### Computed density, band gap and volume per atom of selected crystals of space group R-3m that contain oxygen

This entry collects calculated values of the density, band gap and volume per atom for 6 crystals of space group R-3m that contain oxygen. All calculations were carried out in the unnamed plane-wave code at the PBEsol level.

```json
[
  {"crystal": "LaCuO2", "density (g/cm³)": 5.505, "band gap (eV)": 2.4, "volume per atom (Å³)": 17.7},
  {"crystal": "LiInO2", "density (g/cm³)": 5.870, "band gap (eV)": 2.4, "volume per atom (Å³)": 10.9},
  {"crystal": "NaRhO2", "density (g/cm³)": 6.126, "band gap (eV)": 1.2, "volume per atom (Å³)": 10.7},
  {"crystal": "MoGeO2", "density (g/cm³)": 7.129, "band gap (eV)": 0.0, "volume per atom (Å³)": 11.7},
  {"crystal": "CaPtO2", "density (g/cm³)": 7.581, "band gap (eV)": 0.0, "volume per atom (Å³)": 14.6},
  {"crystal": "Sr2Ir3O8", "density (g/cm³)": 8.107, "band gap (eV)": 0.0, "volume per atom (Å³)": 13.9}
]
```

For most pairs of crystals in the table, the one with the higher density has the smaller band gap. The highest density in the table belongs to Sr2Ir3O8 (8.107 g/cm³), the lowest to LaCuO2 (5.505 g/cm³).